## Calculated formation energy and mean nearest-neighbour distance of crystals of space group I-42m

The table covers 12 crystals of space group I-42m. Each row gives formation energy and mean nearest-neighbour distance as calculated with PBEsol, using Quantum ESPRESSO 7.5.

| crystal | formation energy (eV/atom) | mean nearest-neighbour distance (Å) |
|---|---|---|
| NaScRu2O6 | -1.6505 | 2.0022 |
| BaSrHf2O6 | -3.4746 | 2.2014 |
| Cu3AsS4 | -0.2447 | 2.2518 |
| TiCu4S4 | -0.6530 | 2.2818 |
| ScCd2CuS4 | -0.8862 | 2.3699 |
| Re3P | -0.0894 | 2.4106 |
| BeCdPb2As4 | 0.0420 | 2.4137 |
| Cu2HgSnSe4 | -0.2520 | 2.4499 |
| MnFeCo6Ni6Pt2 | -0.0170 | 2.4770 |
| Cu2HgSiTe4 | -0.0587 | 2.5854 |
| Ag2HgSnSe4 | -0.2011 | 2.5912 |
| AlGaIn2Sb4 | -0.0867 | 2.7050 |

The mean nearest-neighbour distance ranges from 2.0022 Å for NaScRu2O6 up to 2.7050 Å for AlGaIn2Sb4. I see a tendency for the mean nearest-neighbour distance to be larger in crystals whose formation energy is higher. BeCdPb2As4 and Ag2HgSnSe4 go against this: BeCdPb2As4 has the higher formation energy (0.0420 eV/atom against -0.2011 eV/atom), yet its mean nearest-neighbour distance is smaller, 2.4137 Å against 2.5912 Å.